We collect here the mean nearest-neighbour distance and band gap of 8 crystals of space group I-4m2 that contain phosphorus. rev-vdW-DF2 calculations in CP2K provide every value.

```
crystal	mean nearest-neighbour distance (Å)	band gap (eV)
AlB2PN2	1.780	1.228
Ga2InP3	2.424	0.842
AlIn2Bi2P	2.712	0.000
In3AsP2	2.601	0.000
In2BP3	2.331	0.266
Al3AsP2	2.401	1.538
In3As2P	2.638	0.000
GaIn2Bi2P	2.717	0.000
```

On the whole, the mean nearest-neighbour distance falls as the band gap rises: where the band gap is larger, the mean nearest-neighbour distance is mostly smaller. Ga2InP3 and In2BP3 run against this trend: Ga2InP3 has the larger band gap (0.842 eV against 0.266 eV), yet its mean nearest-neighbour distance is larger, 2.424 Å against 2.331 Å. AlB2PN2 has the smallest mean nearest-neighbour distance of the set and GaIn2Bi2P the largest, with 1.780 Å and 2.717 Å.